Formation energy, volume per atom and minimum direct gap of crystals that contain tungsten

Calculations with HSE06 in the unnamed plane-wave code give the formation energy, volume per atom and minimum direct gap of the 7 crystals that contain tungsten listed here.

| crystal | formation energy (eV/atom) | volume per atom (Å³) | minimum direct gap (eV) |
|---|---|---|---|
| WSi3O8 (Immm) | −2.34 | 8.6 | 1.5 |
| WO3 (P4/nmm) | −2.12 | 13.9 | 1.8 |
| WMoO6 (P4/n) | −1.98 | 13.8 | 1.7 |
| WMoS6 (P4/n) | −0.37 | 26.7 | 1.9 |
| CaWS4 (I4_1/a) | −0.94 | 24.6 | 1.8 |
| W2SO5 (P4mm) | −1.76 | 19.2 | 1.8 |
| CdWS4 (I4_1/a) | −0.44 | 29.4 | 2.0 |

There is a tendency for a larger volume per atom to go with a larger minimum direct gap. The volume per atom ranges from 8.6 Å³ for WSi3O8 to 29.4 Å³ for CdWS4. On average, the volume per atom is 13.9 Å³ for the 4 crystals that contain oxygen and 26.9 Å³ for the rest.